For 11 crystals that contain selenium we have calculated the formation energy and density of states near the Fermi level with PBE+D3(BJ), using GPAW, and the results are collected in the following table. One column stands apart: the mean atomic mass is fixed by the formula and is not a result of the calculations.

```
crystal     structure  formation energy (eV/atom)  DOS within 0.2 eV of the Fermi level (states/eV per atom)  mean atomic mass (u)
HfNbSe4          C2/m                      −1.049                                                       0.42                 97.88
ZrSeS             R3m                      −1.362                                                       0.15                 67.42
HfVTe2Se2          Pm                      −0.755                                                       0.48                107.10
TaPtTe2Se2         Pm                      −0.374                                                       0.59                131.53
ReWSe4          P-6m2                      −0.321                                                       0.56                114.32
Ru2TeSe3         P3m1                      −0.102                                                       0.80                 94.44
HfMoTeSe3        P3m1                      −0.716                                                       0.39                106.49
Zr3Te4Se2        P3m1                      −1.042                                                       0.29                104.67
Pt3Te2Se4       P-3m1                      −0.355                                                       0.36                128.48
NbBiSe2S2        P3m1                      −0.447                                                       0.79                 87.32
TiPtSe2S2       P-3m1                      −0.787                                                       0.23                 77.50
```

Crystals with a higher density of states near the Fermi level tend to have a higher formation energy as well, though the rule is not without exceptions. HfVTe2Se2 is an exception: its density of states near the Fermi level is higher than that of Pt3Te2Se4 (0.48 states/eV per atom against 0.36 states/eV per atom), yet its formation energy is lower, −0.755 eV/atom against −0.355 eV/atom. The highest density of states near the Fermi level in the table belongs to Ru2TeSe3 (0.80 states/eV per atom), the lowest to ZrSeS (0.15 states/eV per atom).